Calculated change in volume per atom and distance to the site's neighbours for point defects in crystals that contain tungsten

Each row gives change in volume per atom and distance to the site's neighbours for one of 17 point defects in crystals that contain tungsten. The numbers were calculated with PET-OMat-S+D3(BJ), using UPET.

| crystal | crystal structure | defect | change in volume (%) | mean distance to neighbours (Å) |
|---|---|---|---|---|
| W3MoS8 | Pmm2 | 12.5% P | -0.8 | 2.45 |
| WS2 | P6_3/mmc | 12.5% Ga | 1.2 | 2.44 |
| W3MoSe6S2 | Pm | Bi-doped, cell of 24 atoms | 1.7 | 2.86 |
| W2Mo2TeSe7 | Cm | As-doped, cell of 48 atoms | -0.8 | 2.57 |
| W4SeS7 | P3m1 | Nb-doped, cell of 48 atoms | 0.3 | 2.45 |
| WMoTeSe3 | P3m1 | 16.7% P | -1.2 | 2.45 |
| WMo3Se2S6 | P3m1 | 25% N | -3.2 | 2.03 |
| W4Se5S3 | P3m1 | 16.7% As | 0.2 | 2.60 |
| WMo3SeS7 | P3m1 | 16.7% Re | -0.4 | 2.40 |
| W4Se7S | Pm | 7.14% Bi | 2.1 | 2.85 |
| W3MoSe8 | Pmm2 | Br-doped, cell of 24 atoms | 0.4 | 2.60 |
| ZrWN2 | P-6 | Ti-doped, cell of 36 atoms | -0.9 | 2.02 |
| W2TeSe3 | P3m1 | 25% P | -1.8 | 2.45 |
| WMoSeS3 | P3m1 | 11.1% Bi | 2.2 | 2.69 |
| WSeS | P-6m2 | P-doped, cell of 36 atoms | -0.2 | 2.45 |
| W2Mo2Se7S | Cm | 25% V | -0.7 | 2.48 |
| WMoTe2S2 | P3m1 | Cl-doped, cell of 24 atoms | 0.7 | 2.48 |

Of all entries, WMoSeS3 with 11.1% Bi has the largest change in volume per atom, 2.2 %. WMo3Se2S6 with 25% N has the smallest one, -3.2 %. A larger distance to the site's neighbours mostly goes with a larger change in volume per atom here. As-doped W2Mo2TeSe7 and WS2 with 12.5% Ga go against this tendency. As-doped W2Mo2TeSe7 has the larger distance to the site's neighbours (2.57 Å against 2.44 Å), but its change in volume per atom is smaller (-0.8 % against 1.2 %). WS2 with 12.5% Ga and WMoTeSe3 with 16.7% P have nearly the same distance to the site's neighbours, 2.44 Å and 2.45 Å. Their change in volume per atom differs clearly: 1.2 % against -1.2 %.